We calculated the volume per atom and band gap of 11 crystals that contain tellurium with PBEsol in the unnamed plane-wave code and give the results in the table.

\begin{tabular}{lrrr}
\hline
crystal & structure & volume per atom (Å³) & band gap (eV) \\
\hline
Cu2HgGeTeSeS2 & Cm & 22.26 & 0.00 \\
PdPtTe4 & P-3m1 & 24.12 & 0.00 \\
PtTe2 & CdI2 type & 24.22 & 0.00 \\
Hg8Te4Se3S & C2/m & 24.58 & 0.00 \\
Zn2Cd2TeSe2S & P3m1 & 25.66 & 0.00 \\
Al6Ag2As3PTe4 & Fmm2 & 25.83 & 0.69 \\
Th2SiGeTe2 & P4/nmm & 25.99 & 0.00 \\
MgCdTe2 & P-3m1 & 26.60 & 0.00 \\
In2TeS & P2\_1/m & 27.66 & 0.40 \\
Mg2ZnHgTe4 & I-42m & 32.16 & 1.01 \\
Cd4HgTe5 & Imm2 & 34.23 & 0.32 \\
\hline
\end{tabular}

The volume per atom is largest for Cd4HgTe5 (34.23 Å³) and smallest for Cu2HgGeTeSeS2 (22.26 Å³). As a tendency, the crystals with the larger band gaps are also those with the larger volumes per atom, with some exceptions. This does not hold for Al6Ag2As3PTe4 against MgCdTe2. With 0.69 eV its band gap is larger than the 0.00 eV of MgCdTe2, but its volume per atom is smaller: 25.83 Å³ compared with 26.60 Å³.